Notes on arsenic-doped crystals: maximum atomic spin moment, change in volume per atom, substitution energy and distance to the site's neighbours

Calculations with PBE in the unnamed code give the maximum atomic spin moment, change in volume per atom, substitution energy and distance to the site's neighbours of 13 arsenic-doped crystals. The table collects the results.

```
crystal     crystal structure                                                                defect  max. spin moment of an atom (μB)  change in volume (%)  substitution energy (eV)  mean distance to neighbours (Å)
LaGd3O6                    Pm                                            As-doped, cell of 30 atoms                              6.80                 6.267                     5.872                            3.043
La2O3                   P-3m1                                            As-doped, cell of 30 atoms                              0.39                 6.003                     7.543                            2.857
Ta2O5                    Cmmm                                            As-doped, cell of 28 atoms                              0.36                 5.387                     6.587                            2.470
LaYGeO5                    Pc                                            As-doped, cell of 32 atoms                              0.25                 5.381                     5.484                            2.304
HfSiO4               I4_1/amd                                            As-doped, cell of 36 atoms                              0.23                 4.999                     9.298                            2.140
Sc2O3                    R-3c                                            As-doped, cell of 40 atoms                              0.31                 4.040                     8.547                            2.500
TiSiC2                     Cm                                            As-doped, cell of 40 atoms                              0.09                 3.274                     2.300                            2.329
Hg3S2Cl2                I2_13                                            As-doped, cell of 28 atoms                              0.22                 2.950                     1.210                            2.542
SiO2                       P1                                            As-doped, cell of 24 atoms                              0.32                 2.317                     6.212                            2.310
TiCoSi                  P-62m                                            As-doped, cell of 27 atoms                              0.00                 0.444                    -0.025                            2.528
NaLaSeO                   R3m                                            As-doped, cell of 52 atoms                              0.36                 0.213                     2.786                            2.948
KBiTe2                   R-3m  As-doped, −0.8% biaxial strain in the (0001) plane, cell of 28 atoms                              0.15                -0.237                     1.647                            3.242
Ga4FeAgSe8                 C2                                            As-doped, cell of 28 atoms                              3.23                -0.711                     0.967                            2.464
```

- Crystals with a higher substitution energy tend to have a larger change in volume per atom as well. The rule is not strict.
- Not every pair follows this. As-doped HfSiO4 has a substitution energy of 9.298 eV, and As-doped LaGd3O6 one of 5.872 eV. The change in volume per atom of As-doped HfSiO4 is smaller, however, at 4.999 % compared with 6.267 %.
- As-doped NaLaSeO is a further exception. Its substitution energy is higher than that of As-doped Hg3S2Cl2, 2.786 eV against 1.210 eV. Yet its change in volume per atom is smaller, 0.213 % against 2.950 %.